### The distance to the site's neighbours and change in volume per atom of titanium-doped crystals that contain arsenic

The table below lists the distance to the site's neighbours and change in volume per atom of 13 titanium-doped crystals that contain arsenic, all calculated with PBEsol in the unnamed code.

```
crystal,crystal structure,defect,mean distance to neighbours (Å),change in volume (%)
ZrPdAs,P-62m,"Ti-doped, cell of 27 atoms",2.8954,-0.9
ZrHfSbAs,P6_3mc,"Ti-doped, cell of 32 atoms",2.7221,-0.8
Y4ScAs5,I4/m,"Ti-doped, cell of 40 atoms",2.7073,-0.9
Ga2In2Sb3As,Cm,"Ti-doped, cell of 32 atoms",2.6727,0.5
Sb3AsTe2Se3S,Cm,"Ti-doped, cell of 30 atoms",2.6487,-2.9
TaAs,I4_1md,"Ti-doped, cell of 36 atoms",2.5743,-0.2
InAs,zinc blende,"Ti-doped, cell of 32 atoms",2.4996,-0.9
AlIn6As7,Cm,"Ti-doped, cell of 28 atoms",2.4988,-1.0
Al6SbAs5,P3m1,"Ti-doped, cell of 48 atoms",2.4971,0.3
AlGa2InAs4,P-4m2,"Ti-doped, cell of 32 atoms",2.4929,-0.9
InHgAsSe,R3m,"Ti-doped, cell of 28 atoms",2.4790,-1.1
ScAl2Ga3As6,P31m,"Ti-doped, cell of 36 atoms",2.4631,0.6
Hf4BiAsP2,P-6m2,"Ti-doped, cell of 32 atoms",2.4537,-0.7
```

In this set, Ti-doped ScAl2Ga3As6 stands at the top in change in volume per atom, with 0.6 %, and Ti-doped Sb3AsTe2Se3S at the bottom, with -2.9 %. No clear connection between the change in volume per atom and the distance to the site's neighbours can be seen among these crystals. Averaged over the 3 crystals that contain gallium, the change in volume per atom is 0.1 %. For the remaining crystals the mean is -0.9 %.